# Computed values for films with (010) faces that contain phosphorus: surface energy and band gap

The table below covers 12 films with (010) faces that contain phosphorus. For each one it gives the surface energy and band gap as I computed them with PBEsol in VASP.

| crystal | crystal structure | film | surface energy (J/m²) | band gap (eV) |
|---|---|---|---|---|
| Nb6AsP5(010) | Imm2 | 15.1 Å | 3.07 | 0.000 |
| TaNb3As2P2(010) | Cm | 8.4 Å | 2.76 | 0.000 |
| Nb2AsP(010) | Pc | 19.1 Å | 2.17 | 0.000 |
| TaNbP4(010) | Cm | 6.5 Å | 2.10 | 0.000 |
| TaNbAsP(010) | Pc | 4.8 Å | 1.95 | 0.000 |
| MoP2(010) | Cmc2_1 | 22.3 Å | 1.57 | 0.000 |
| Al2GaP3(010) | Imm2 | 17.4 Å | 1.03 | 1.044 |
| Ge2PNO(010) | Cc | 9.3 Å | 0.93 | 1.230 |
| AlGaInP3(010) | Cm | 5.9 Å | 0.88 | 0.499 |
| Al6As5P(010) | Cm | 18.0 Å | 0.82 | 0.869 |
| AlGa4InAs2P4(010) | Cm | 11.9 Å | 0.82 | 0.765 |
| In3SbAsP(010) | Imm2 | 8.7 Å | 0.51 | 0.643 |

I get the highest surface energy for Nb6AsP5(010), 3.07 J/m², and the lowest surface energy for In3SbAsP(010), 0.51 J/m². As a rough trend, the entries with a larger band gap have a lower surface energy.

It doesn't hold for every pair. For Ge2PNO(010) I get a band gap of 1.230 eV and a surface energy of 0.93 J/m², for In3SbAsP(010) a band gap of 0.643 eV and a surface energy of 0.51 J/m², so Ge2PNO(010) has the larger band gap but its surface energy is higher. I get a mean surface energy of 2.41 J/m² for the 5 crystals that contain niobium and 0.94 J/m² for all others.